The table below lists the band gap, mean nearest-neighbour distance, formation energy and minimum optical phonon frequency of 13 crystals that contain oxygen, all calculated with r2SCAN in the unnamed plane-wave code.

| crystal | structure | band gap (eV) | mean nearest-neighbour distance (Å) | formation energy (eV/atom) | min. optical phonon at Γ (cm⁻¹) |
|---|---|---|---|---|---|
| Sb2SeO2 | I4/mmm | 0.28 | 2.439 | -0.87 | -109.8 |
| K3As5O9 | P31m | 3.52 | 1.905 | -1.52 | 13.1 |
| Li2HIO | Pnma | 4.99 | 1.708 | -1.61 | 30.1 |
| ZrHfSi2O8 | Cm | 4.69 | 1.774 | -3.19 | 117.5 |
| Sc2NbSbO8 | Cm | 3.79 | 1.941 | -2.91 | 75.4 |
| BaMg2Hg3O6 | C2/m | 2.46 | 2.060 | -1.66 | 32.3 |
| AlInO3 | R3c | 3.14 | 1.929 | -2.52 | 151.0 |
| ZrTi3O8 | P2/m | 2.36 | 1.972 | -3.38 | -117.9 |
| Si3GeO8 | Immm | 4.85 | 1.773 | -2.59 | 214.8 |
| InCu3O2 | R-3m | 0.00 | 1.943 | -0.51 | 62.0 |
| LiAgO | half-Heusler | 0.00 | 2.314 | -0.72 | 101.3 |
| Sr3Bi2O8 | R-3m | 1.73 | 2.086 | -1.89 | -123.1 |
| HfNbO4 | Cmmm | 0.00 | 2.055 | -3.18 | 109.5 |

As a rule of thumb, the mean nearest-neighbour distance runs against the band gap here. A crystal whose band gap is larger mostly has a mean nearest-neighbour distance that is smaller. One exception is BaMg2Hg3O6. Its band gap of 2.46 eV is larger than the 0.00 eV of InCu3O2, but its mean nearest-neighbour distance, at 2.060 Å, is larger than that of InCu3O2, at 1.943 Å. The mean nearest-neighbour distance ranges from 1.708 Å for Li2HIO up to 2.439 Å for Sb2SeO2. A negative entry among the phonon frequencies should not be read as a real vibration. It is the usual way of writing an imaginary frequency, which tells us that this arrangement of atoms is not stable.